# Calculated maximum zone-centre phonon frequency without LO shift and elastic constant C44 of crystals that contain indium

This brief covers 9 crystals that contain indium. Their maximum zone-centre phonon frequency without LO shift and elastic constant C44, as listed in the table, were calculated with SevenNet-l3i5 in SevenNet.

| crystal | max. phonon at Γ, no LO shift (cm⁻¹) | C44 (GPa) |
|---|---|---|
| Mg4NbInO8 (I-4) | 798.04 | 42 |
| HfZnIn2O6 (R-3) | 660.91 | 49 |
| ScInO3 (R-3c) | 602.70 | 57 |
| Cr3InN4 (Pm-3m) | 588.78 | 77 |
| YGaIn2N4 (I-4) | 575.51 | 61 |
| GaIn4As4P (R3m) | 331.21 | 21 |
| V6InSn (Pm-3) | 230.72 | 30 |
| In2Cu3Rh3 (R-3m) | 185.91 | 3 |
| In2SnTe (I-42d) | 180.76 | 6 |

Crystals with a higher maximum zone-centre phonon frequency without LO shift tend to have a higher elastic constant C44 as well. The tendency does not hold for Mg4NbInO8 and Cr3InN4. Although Mg4NbInO8 has a higher maximum zone-centre phonon frequency without LO shift (798.04 cm⁻¹, against 588.78 cm⁻¹ for Cr3InN4), its elastic constant C44 of 42 GPa is lower than the 77 GPa of Cr3InN4. The elastic constant C44 ranges from 3 GPa for In2Cu3Rh3 to 77 GPa for Cr3InN4.